## Computed lattice parameter a and formation energy across crystals with the Heusler structure

The table below lists the lattice parameter a and formation energy of 17 crystals with the Heusler structure, all calculated with MACE-MPA-0 in MACE 0.3.16.

```
crystal,a (Å),formation energy (eV/atom)
VMn2Tl,6.2503,0.2788
MnCo2Sn,5.9906,-0.1260
LiMg2Ga,6.6643,-0.1755
TaMn2Al,6.0057,-0.3408
LiAg2Sn,6.6510,-0.2322
CrAlRu2,5.9977,-0.3729
LuYIn2,7.4843,-0.4522
TiAlMo2,6.2620,-0.0060
CrAlCo2,5.7091,-0.2451
ScNi2Sn,6.2578,-0.5617
GaFeCo2,5.7363,-0.2343
NiCu2Sn,6.0613,0.0359
MnAlNi2,5.7973,-0.4253
LiZn2Ag,6.2580,-0.1821
Mg2AuAs,6.7254,-0.3969
TiNi2Au,6.0328,-0.2855
Al2CoCu,5.7912,-0.3844
```

Whatever connection there may be between lattice parameter a and formation energy, it does not show up in these numbers.